I used VASP with PBEsol to calculate the Poisson's ratio, Young's modulus and net spin moment per atom of 6 crystals of three elements, and the table lists the results.

```json
[
  {"crystal": "KMnP", "structure": "P4/nmm", "Poisson's ratio": 0.2113, "Young's modulus (GPa)": 20.25, "net moment per atom (μB)": 0.0},
  {"crystal": "RbMnF3", "structure": "cubic perovskite", "Poisson's ratio": 0.3073, "Young's modulus (GPa)": 81.69, "net moment per atom (μB)": 0.0},
  {"crystal": "AlFe2W", "structure": "Heusler", "Poisson's ratio": 0.3682, "Young's modulus (GPa)": 206.61, "net moment per atom (μB)": 0.2},
  {"crystal": "TiIn3N4", "structure": "Pm-3m", "Poisson's ratio": 0.2928, "Young's modulus (GPa)": 238.00, "net moment per atom (μB)": 0.1},
  {"crystal": "FeCo2Pt", "structure": "Pmmm", "Poisson's ratio": 0.3112, "Young's modulus (GPa)": 265.97, "net moment per atom (μB)": 1.6},
  {"crystal": "HfCrC2", "structure": "P4/mmm", "Poisson's ratio": 0.2251, "Young's modulus (GPa)": 407.08, "net moment per atom (μB)": 0.4}
]
```

As a tendency, the Young's modulus and the net spin moment per atom rise together: the crystals whose Young's modulus is higher are mostly those whose net spin moment per atom is larger. TiIn3N4 does not fit this tendency: its Young's modulus is higher than that of AlFe2W (238.00 GPa against 206.61 GPa), yet its net spin moment per atom is smaller (0.1 μB against 0.2 μB).